### Lattice parameter c and lattice parameter b across crystals of space group Pmma that contain nitrogen, as calculated

For 14 crystals of space group Pmma that contain nitrogen, the lattice parameter c and lattice parameter b were calculated with MACE-MPA-0 in MACE 0.3.16, and the table gathers the results. Unlike the other columns, the mean atomic mass comes straight from the formula rather than from the calculations.

```
crystal   c (Å)  mean atomic mass (u)  b (Å)
AlHgNO   6.3914                 64.39  3.208
LaZrNO2  6.0655                 55.23  4.016
LuZrNO2  6.0498                 62.44  3.864
YZrNO2   6.0300                 45.23  3.926
YHfNO2   5.9669                 62.68  3.875
LaHfNO2  5.9642                 72.68  3.992
LuHfNO2  5.9590                 79.89  3.808
LaTiNO2  5.7197                 46.56  3.879
LaGeNO2  5.5767                 51.51  3.865
AlMoN2   5.3307                 37.74  2.840
Mn2Fe2N  5.2918                 47.11  3.739
NbVN2    5.0971                 42.97  2.931
NbMoN2   5.0353                 54.22  2.896
VMoN2    4.8656                 43.73  2.808
```

Sorting the table by lattice parameter c reveals a broad trend: crystals with a larger lattice parameter c mostly have a larger lattice parameter b too. The rule does not hold for every pair. AlHgNO has a larger lattice parameter c than LaTiNO2 (6.3914 Å against 5.7197 Å), yet a smaller lattice parameter b (3.208 Å against 3.879 Å). Splitting the table helps: the 9 entries that contain oxygen average 5.9692 Å in lattice parameter c, the remaining ones 5.1241 Å.